**The formation energy and volume per atom of crystals that contain arsenic from calculation**

For 16 crystals that contain arsenic, the formation energy and volume per atom were computed at the PBEsol level with CP2K. The values are given in the table. Unlike the other columns, the mean atomic mass was derived from the formula rather than calculated.

| crystal | formation energy (eV/atom) | volume per atom (Å³) | mean atomic mass (u) |
|---|---|---|---|
| ZnAuAs (half-Heusler) | 0.12 | 19.199 | 112.42 |
| Zn2Si2Sb3As (C2) | 0.04 | 26.295 | 78.39 |
| Na6AsN (P-6m2) | 0.00 | 20.946 | 28.36 |
| In5SbAs4 (R3m) | -0.15 | 30.214 | 99.55 |
| Ga2In5As7 (R3m) | -0.19 | 27.235 | 88.43 |
| Mg2ZnAs2 (I4/mmm) | -0.22 | 23.527 | 52.77 |
| AlIn5As3P3 (P3m1) | -0.24 | 26.350 | 76.56 |
| CoAs (NiAs type) | -0.25 | 13.438 | 66.93 |
| K4Ag2BiAs (Amm2) | -0.33 | 32.406 | 82.00 |
| AlInAsP (I2_12_12_1) | -0.35 | 24.450 | 61.92 |
| Al5GaAs6 (P3m1) | -0.40 | 23.408 | 54.51 |
| AlAs (zinc blende) | -0.42 | 23.521 | 50.95 |
| Li6SbAs (P4/nmm) | -0.66 | 15.854 | 29.79 |
| Al4AsN3 (P-43m) | -0.85 | 13.173 | 28.11 |
| SiAs2O7 (P6_3/m) | -1.44 | 13.069 | 28.99 |
| Cs2AsPH4O8 (Pm) | -1.62 | 15.306 | 31.48 |

The formation energy ranged from -1.62 eV/atom for Cs2AsPH4O8 to 0.12 eV/atom for ZnAuAs. Across the table, the mean atomic mass and the formation energy mostly increased together. The comparison of AlInAsP with Na6AsN ran counter to this: a mean atomic mass of 61.92 u against 28.36 u came with a formation energy of -0.35 eV/atom against 0.00 eV/atom, so the formation energy of AlInAsP was lower. The mean formation energy was -0.02 eV/atom among the 3 crystals that contain zinc and -0.53 eV/atom among the others.